**Crystals that contain ruthenium and their calculated density of states near the Fermi level and Fermi velocity**

The table below lists the density of states near the Fermi level and Fermi velocity of 10 crystals that contain ruthenium, calculated with PW91 in FLEUR MaX-R8.1. The structures entering these calculations had been optimized with PBEsol. The values of the mean atomic mass derive from the formula of each crystal, not from the calculations.

| crystal | structure | DOS within 0.2 eV of the Fermi level (states/eV per atom) | mean Fermi velocity (×10⁵ m/s) | mean atomic mass (u) |
|---|---|---|---|---|
| ZnPdRuPb | P4mm | 0.42 | 4.84 | 120.02 |
| RuMo | WC type | 0.90 | 5.16 | 98.51 |
| NbRu2Mo | P4mm | 1.13 | 2.88 | 97.75 |
| NbRu | P4/mmm | 1.18 | 4.64 | 96.99 |
| Ga2RhRu | P4/mmm | 0.34 | 6.23 | 85.86 |
| TiNbRu2 | P4/mmm | 0.76 | 3.51 | 85.73 |
| CuRu | P4/mmm | 1.38 | 3.73 | 82.31 |
| NiRu | P4/mmm | 1.34 | 3.76 | 79.88 |
| AlCuRu2 | Pmm2 | 0.93 | 2.85 | 73.17 |
| Fe2NiRu | P4/mmm | 1.19 | 2.31 | 67.86 |

Among the crystals considered, Ga2RhRu has the highest Fermi velocity (6.23 ×10⁵ m/s) and Fe2NiRu the lowest (2.31 ×10⁵ m/s). The data suggest that the mean atomic mass is generally higher in crystals whose Fermi velocity is higher. One departure from the trend involves NiRu and NbRu2Mo: NiRu has the higher Fermi velocity of the two (3.76 ×10⁵ m/s versus 2.88 ×10⁵ m/s) but the lower mean atomic mass (79.88 u versus 97.75 u). A further exception is found for Ga2RhRu and ZnPdRuPb. Although Ga2RhRu has the higher Fermi velocity (6.23 ×10⁵ m/s against 4.84 ×10⁵ m/s), its mean atomic mass is lower than that of ZnPdRuPb (85.86 u against 120.02 u). A similar Fermi velocity does not imply a similar mean atomic mass, as NbRu2Mo (2.88 ×10⁵ m/s, 97.75 u) and AlCuRu2 (2.85 ×10⁵ m/s, 73.17 u) show.